We ran PBEsol calculations in VASP 6.6.1 for 10 nitrogen-doped crystals that contain oxygen. The table shows the resulting substitution energy and gap between filled and empty levels.

```
crystal     crystal structure                                                              defect  substitution energy (eV)  gap between filled and empty levels (eV)
Sr2ZrHfO6                I4/m                                           N-doped, cell of 40 atoms                      5.66                                     0.000
Ba3ZrSn2O9             P4/mmm                                           N-doped, cell of 30 atoms                      5.04                                     0.000
Bi2SO2                 I4/mmm                                           N-doped, cell of 25 atoms                      4.06                                     0.000
TiSiO4                   Cmmm                                           N-doped, cell of 24 atoms                      4.85                                     0.036
Sr2PdO3                  Immm                                           N-doped, cell of 30 atoms                      4.38                                     0.103
TiO2                 P4_2/mnm  N-doped, −1.2% biaxial strain in the (001) plane, cell of 24 atoms                      5.02                                     0.326
BaTi2PbO6                I4mm                                           N-doped, cell of 40 atoms                      5.06                                     0.326
Ta2O5                    Cmmm                                           N-doped, cell of 28 atoms                      5.28                                     0.587
LiTaO3                   Cmcm                                           N-doped, cell of 30 atoms                      5.33                                     0.686
ZrTi3O8                    Cm                                           N-doped, cell of 36 atoms                      4.96                                     0.761
```

With 5.04 eV and 5.06 eV, N-doped Ba3ZrSn2O9 and N-doped BaTi2PbO6 are nearly equal in substitution energy. Their gap between filled and empty levels is not: 0.000 eV versus 0.326 eV. In this set, the gap between filled and empty levels does not follow the substitution energy in any clear way.

The defects are neutral. Their energies are for atoms exchanged with the pure elements.